**Minimum direct gaps for a set of crystals that contain aluminium**

This table gives the minimum direct gaps for 15 crystals that contain aluminium. The values come from calculations with PBE+D3(BJ), done in Quantum ESPRESSO. These calculations start from structures relaxed with PBEsol. The mean atomic mass in the table was not calculated. It is taken from the formula.

| crystal | structure | minimum direct gap (eV) | mean atomic mass (u) |
|---|---|---|---|
| AlIn3N4 | R3m | 0.17 | 53.43 |
| Al3In2As5 | R3m | 0.72 | 68.52 |
| Al3GaSb4 | P-43m | 0.73 | 79.71 |
| Al4SbAs2P | Pm | 0.81 | 51.31 |
| AlCuTe2 | I-42d | 1.20 | 86.43 |
| Al4GaAs5 | R3m | 1.28 | 55.23 |
| AlGa5As2P4 | Cm | 1.36 | 54.11 |
| Al3InN4 | P3m1 | 1.48 | 31.47 |
| Al2Se3 | Cc | 1.92 | 58.18 |
| GaAlP2 | R3m | 1.99 | 39.66 |
| Al2AsP | R3m | 2.20 | 39.96 |
| AlGa2N3 | P6_3mc | 2.54 | 34.74 |
| AlInO3 | R32 | 2.88 | 37.96 |
| AlP | zinc blende | 3.22 | 28.98 |
| LaAlO3 | R-3c | 4.10 | 42.78 |

- Of all crystals in the table, LaAlO3 has the largest minimum direct gap, at 4.10 eV. The smallest minimum direct gap belongs to AlIn3N4, at 0.17 eV.
- The table shows an inverse link. A higher mean atomic mass mostly comes with a smaller minimum direct gap.
- The tendency fails for LaAlO3 and Al3InN4. Of the two, LaAlO3 has the higher mean atomic mass, with 42.78 u against 31.47 u. But the minimum direct gap of LaAlO3 is larger: 4.10 eV against 1.48 eV.